Sheets that contain iodine: calculated layer spacing, mean nearest-neighbour distance and energy above the bulk

The table below lists the layer spacing, mean nearest-neighbour distance and energy above the bulk of 10 sheets that contain iodine, calculated at the SevenNet-0+D3(BJ) level with SevenNet 0.13.0.

| crystal | form | layer spacing (Å) | mean nearest-neighbour distance (Å) | energy above the bulk (J/m²) |
|---|---|---|---|---|
| SrIF | 2 layers | 8.92 | 2.82 | 0.27 |
| BiI3 | 2 layers | 6.93 | 3.09 | 0.21 |
| CdI2 | 3 layers | 6.86 | 3.00 | 0.22 |
| ZnI2 | 3 layers | 6.27 | 2.63 | 0.22 |
| SbAsI6 | 2 layers | 6.91 | 2.82 | 0.21 |
| HfIN | 2 layers | 10.40 | 2.44 | 0.34 |
| LaBiI2O2 | 2 layers | 9.16 | 2.72 | 0.33 |
| LaYI2O2 | 2 layers | 8.79 | 2.65 | 0.36 |
| Zn2PI | 2 layers | 7.25 | 2.42 | 0.30 |
| LaYGeI2 | 2 layers | 11.12 | 3.05 | 0.19 |

Of all entries, LaYI2O2 shows the highest energy above the bulk, 0.36 J/m², and LaYGeI2 the lowest, 0.19 J/m². In general, a higher energy above the bulk goes along with a smaller mean nearest-neighbour distance in this set. This trend does not hold for every pair, however. Of LaYI2O2 and Zn2PI, LaYI2O2 has the higher energy above the bulk (0.36 J/m² against 0.30 J/m²), yet its mean nearest-neighbour distance (2.65 Å) is larger than that of Zn2PI (2.42 Å).